Maximum shift of a host atom, outward shift of the neighbours and defect formation energy for a set of point defects in crystals that contain lead

I calculated maximum shift of a host atom, outward shift of the neighbours and defect formation energy for 11 point defects in crystals that contain lead with PBEsol, using Quantum ESPRESSO 7.5. The results are collected in the table below.

| crystal | crystal structure | defect | max. shift of a host atom (Å) | mean outward shift of neighbours (Å) | defect formation energy (eV) |
|---|---|---|---|---|---|
| ZrPbS2F2 | – | Pb-on-Zr antisite, sheet, cell of 24 atoms | 1.88 | 0.54 | 5.90 |
| PbTiO3 | P4mm | O vacancy (next to 1 Ti), cell of 29 atoms | 0.54 | 0.41 | 4.96 |
| NbAlPb2O6 | Pmm2 | Nb-on-Pb antisite, cell of 30 atoms | 0.48 | -0.04 | 0.79 |
| BaZr2PbO6 | Amm2 | O vacancy (6-fold site), cell of 29 atoms | 0.39 | 0.11 | 6.33 |
| Si5PbC6 | P3m1 | Si-on-C antisite (site 1 of 6), cell of 36 atoms | 0.26 | 0.26 | 2.96 |
| Sn2PbTe2Se | P3m1 | Sn vacancy (next to 6 Te), cell of 23 atoms | 0.23 | -0.07 | 1.05 |
| ScTaPb2O6 | Amm2 | O vacancy (next to 2 Sc), cell of 29 atoms | 0.16 | 0.09 | 4.84 |
| SnPbO3 | cubic perovskite | Pb vacancy, cell of 39 atoms | 0.16 | 0.16 | 4.44 |
| Rh3Pb2Se2 | R-3m | Pb vacancy (8-fold site), cell of 27 atoms | 0.10 | 0.07 | 2.48 |
| Pb2SeS | P3m1 | S-on-Se antisite, cell of 36 atoms | 0.08 | -0.07 | -0.12 |
| PbHCl | P6_3/mmc | H vacancy, cell of 23 atoms | 0.07 | 0.07 | -0.26 |

Of all the crystals, the Pb-on-Zr antisite in ZrPbS2F2 has the largest maximum shift of a host atom, at 1.88 Å, and the H vacancy in PbHCl has the smallest, at 0.07 Å. In most cases I see a larger maximum shift of a host atom go along with a higher defect formation energy. An exception is the O vacancy in ScTaPb2O6: its defect formation energy (4.84 eV) is higher than that of the Nb-on-Pb antisite in NbAlPb2O6 (0.79 eV), yet its maximum shift of a host atom (0.16 Å) is smaller than that of the Nb-on-Pb antisite in NbAlPb2O6 (0.48 Å).

The defects are neutral, and their energies are for atoms exchanged with the pure elements.